**Crystals of space group P3m1: volume per atom and density**

The table lists volume per atom and density for 10 crystals of space group P3m1. All values were calculated with LDA in CP2K 2026.2.

```
crystal      volume per atom (Å³)  density (g/cm³)
Bi2Sb4Te5Se                30.906              7.3
Ga2InBi2P                  28.596              6.8
In2B4Sb5N                  19.432              6.4
GaInSbAs                   27.711              5.7
SiGe5Sn2                   24.224              5.4
Zn2Cd4Se3S3                23.974              5.3
Ge2SeS3                    19.175              4.6
GaB5As2N4                  11.121              4.1
MgCd2S3                    23.755              4.0
Si6GeSn                    21.270              3.5
```

Bi2Sb4Te5Se and GaB5As2N4 mark the two ends of the range in volume per atom, with 30.906 Å³ and 11.121 Å³. As a rule, the entries with a larger volume per atom are also those with a higher density. Zn2Cd4Se3S3 and In2B4Sb5N go against this: Zn2Cd4Se3S3 has the larger volume per atom of the two (23.974 Å³ against 19.432 Å³), yet its density is lower, 5.3 g/cm³ against 6.4 g/cm³. Density equals mean atomic mass over volume per atom. In units of u and Å³, the factor 1.6605 converts the ratio to g/cm³.

With LDA, calculated volumes usually come out slightly small, so the densities are slightly high. Whether each of these crystals can be made is not settled by such calculations, and some of them exist only on paper.